Table: ionisation energy, electron affinity and band gap for films that contain sulfur

For this entry we calculated the ionisation energy, electron affinity and band gap of 13 films that contain sulfur, using WC as implemented in SIESTA. Keep in mind that the geometries were taken from a PBEsol relaxation done beforehand.

| crystal | crystal structure | film | ionisation energy (eV) | electron affinity (eV) | band gap (eV) |
|---|---|---|---|---|---|
| Na2SO4(001) | Fddd | 12.3 Å | 6.8 | 1.796 | 5.050 |
| Mg2Zn3S5(11-20) | R3m | 3.9 Å | 6.4 | 2.900 | 3.499 |
| MgCdSeS(11-20) | R3m | 4.2 Å | 6.3 | 3.427 | 2.873 |
| ZnCd3Se3S(010) | Cm | 4.2 Å | 6.1 | 3.443 | 2.633 |
| ZnBe3Se2S2(11-20) | R3m | 7.2 Å | 6.1 | 3.557 | 2.508 |
| ZnCd2SeS2(100) | Imm2 | 4.1 Å | 6.0 | 3.483 | 2.504 |
| TiCu4S4(001) | I-42m | 10.5 Å | 5.8 | 4.873 | 0.906 |
| Hg5SeS4(100) | I-4m2 | 6.3 Å | 5.5 | 4.360 | 1.102 |
| HgS(110) | zinc blende | 12.5 Å | 5.3 | 4.685 | 0.642 |
| K3Ag2Bi5S10(11-20) | – | 10 Å, Ag at the surface | 5.3 | 4.534 | 0.748 |
| K3Na2Bi5S10(11-20) | – | 10 Å, Na at the surface | 4.7 | 3.609 | 1.079 |
| Pb2SeS(11-20) | R-3m | 8.5 Å | 4.5 | 3.390 | 1.146 |
| PbS(001) | rock salt | 17.7 Å | 4.4 | 3.390 | 0.962 |

No crystal in the table has a band gap above that of Na2SO4(001) (5.050 eV) or below that of HgS(110) (0.642 eV). There is a rough trend in the table: a larger band gap mostly comes with a higher ionisation energy. An exception to watch for is Pb2SeS(11-20). Its band gap of 1.146 eV is above the 0.906 eV of TiCu4S4(001), and still its ionisation energy (4.5 eV) is lower than that of TiCu4S4(001) (5.8 eV). The mean band gap is 2.786 eV among the 4 crystals that contain zinc and 1.612 eV among the rest.